Density, formation energy and volume per atom of crystals of space group P3m1

For 13 crystals of space group P3m1, density, formation energy and volume per atom were calculated with SCAN using GPAW. The results are listed below. The mean atomic mass needs no calculation. It is fixed by the formula.

| crystal | density (g/cm³) | formation energy (eV/atom) | mean atomic mass (u) | volume per atom (Å³) |
|---|---|---|---|---|
| Ca2Zn2SeS3 | 3.135 | -1.437 | 48.3 | 25.558 |
| ScBN2 | 3.437 | -0.844 | 20.9 | 10.121 |
| Zn2Be2SeS3 | 3.807 | -0.999 | 40.5 | 17.662 |
| ScCuS2 | 3.972 | -1.530 | 43.2 | 18.042 |
| AlGa3SbP3 | 4.170 | -0.333 | 56.4 | 22.438 |
| CuAsS2 | 4.650 | -0.197 | 50.6 | 18.087 |
| Zn2Cd2SeS3 | 4.799 | -0.820 | 66.3 | 22.956 |
| GaBN2 | 5.117 | -0.493 | 27.1 | 8.806 |
| Ga2SbAs | 5.449 | -0.227 | 84.0 | 25.609 |
| Al2NiCu | 5.601 | -0.121 | 44.1 | 13.060 |
| Cd2TeSe | 5.691 | -0.572 | 107.8 | 31.470 |
| InBN2 | 6.119 | 0.056 | 38.4 | 10.424 |
| Al2CuPt | 8.986 | -0.347 | 78.1 | 14.441 |

Mean atomic mass generally follows volume per atom: crystals whose volume per atom is larger mostly have a higher mean atomic mass. An exception: Ca2Zn2SeS3 has a volume per atom of 25.558 Å³ against 14.441 Å³ for Al2CuPt, so the larger value, but a mean atomic mass of 48.3 u against 78.1 u, which is lower. The calculations do not establish that all listed crystals can be made. Some exist only on paper.